Defect formation energy and density of states near the Fermi level across a set of point defects in crystals that contain zirconium

The table lists the defect formation energy and density of states near the Fermi level of 16 point defects in crystals that contain zirconium, all calculated with PBEsol in GPAW.

| crystal | crystal structure | defect | defect formation energy (eV) | DOS within 0.4 eV of the Fermi level (states/eV per atom) |
|---|---|---|---|---|
| ZrNbN2 | Pmma | N vacancy (next to 2 Nb and 4 Zr), cell of 31 atoms | 3.2 | 0.407 |
| ZrPtGe2 | Pmn2_1 | Pt-on-Ge antisite (9-fold site), cell of 32 atoms | −0.1 | 0.390 |
| Zr5CN4 | R-3m | Zr vacancy (site 3 of 3), cell of 29 atoms | 6.0 | 0.254 |
| Zr2HfCN2 | P-3m1 | Zr vacancy, cell of 23 atoms | 5.4 | 0.164 |
| ZrN | NiAs type | Zr vacancy, cell of 35 atoms | 0.9 | 0.277 |
| ZrTiN2 | Pmmn | Ti vacancy, cell of 31 atoms | 3.8 | 0.373 |
| Zr2Fe | I4/mcm | Fe vacancy, cell of 23 atoms | 1.8 | 1.178 |
| ScZrCo4 | F-43m | Sc-on-Co antisite, cell of 24 atoms | 1.6 | 1.199 |
| ZrP2 | Pnma | Zr vacancy, cell of 23 atoms | 1.8 | 0.271 |
| Ca3Zr3Sn2C2 | P-4m2 | Zr vacancy (site 1 of 2), cell of 29 atoms | 1.6 | 0.315 |
| ZrTaB4 | P6/mmm | O interstitial, cell of 25 atoms | 1.7 | 0.209 |
| Zr2As3Se | P4mm | H interstitial, cell of 25 atoms | 0.8 | 0.251 |
| Zr2Hf3CN4 | Cm | Hf vacancy (site 2 of 3), cell of 29 atoms | 4.2 | 0.217 |
| Zr3Hf2N5 | C2/m | Zr vacancy (site 1 of 2), cell of 29 atoms | 2.9 | 0.256 |
| ZrHfC2 | Pmmn | C vacancy (next to 2 Hf and 4 Zr), cell of 31 atoms | 1.2 | 0.208 |
| ZrTe | WC type | Te-on-Zr antisite, cell of 36 atoms | 2.1 | 0.355 |

The defect formation energy spans from the Pt-on-Ge antisite in ZrPtGe2, at −0.1 eV, to the Zr vacancy in Zr5CN4, at 6.0 eV. In this table, defect formation energy and density of states near the Fermi level show no clear relation. These are neutral defects. The energies assume that atoms are exchanged with the pure elements.